### The band gaps of crystals of space group F-43m that contain oxygen, as calculated

The following table holds calculated values of the band gaps for 9 crystals of space group F-43m that contain oxygen. The calculations were done with SCAN in VASP 6.6.1. All structures used here had first been relaxed with PBE. The mean atomic mass is listed for reference. It follows from the formula and is not a result of the calculations.

```
crystal     band gap (eV)  mean atomic mass (u)
RbSrLaWO6           2.834                  59.2
RbSrLaMoO6          2.210                  50.4
HfSiO4              5.278                  45.1
CdFe4GeO8           0.000                  38.3
SrCaZrTiO6          2.847                  36.3
MgCdCo4O8           1.830                  35.7
MgZn4O8             0.000                  31.8
ZrSiO4              5.364                  30.6
TiSiO4              4.489                  23.3
```

When one element is exchanged for heavier members of the same group, as in TiSiO4 4.489 eV, ZrSiO4 5.364 eV, HfSiO4 5.278 eV, the band gap does not rise or fall throughout. No clear relation between the band gap and the mean atomic mass can be seen in this table. A clear difference in mean atomic mass (59.2 u against 36.3 u) is found between RbSrLaWO6 and SrCaZrTiO6, even though their band gaps (2.834 eV and 2.847 eV) are close.